Films that contain rhenium: calculated surface energy and work function

The values in the table were obtained from PBEsol calculations in GPAW 26.7.0 and cover the surface energy and work function of 11 films that contain rhenium.

```
crystal       crystal structure    film  surface energy (J/m²)  work function (eV)
ReW3(010)                  Immm   6.6 Å                   3.47               4.933
NbReGe4(100)               C2/m   8.3 Å                   1.46               4.671
Re2SiGe(100)               P2_1  14.5 Å                   2.19               4.588
Re2W5(110)                 C2/m   4.3 Å                   3.50               4.674
ReMo4(100)                 C2/m  19.1 Å                   3.31               4.182
ReTe2(110)                 Pa-3   6.9 Å                   1.15               4.536
TaRe2(110)               I4/mmm   6.7 Å                   3.05               4.720
VReB4(11-20)              P-6m2   7.1 Å                   3.66               4.577
RuRe(11-20)                R-3m   6.8 Å                   3.38               4.574
ReTeS(001)                F-43m  15.1 Å                   0.65               4.768
ReB2(10-10)            P6_3/mmc  10.0 Å                   3.56               4.860
```

The highest surface energy in the table was found for VReB4(11-20) (3.66 J/m²), the lowest surface energy for ReTeS(001) (0.65 J/m²). Comparing the surface energy with the work function gave no clear pattern for the crystals in the table.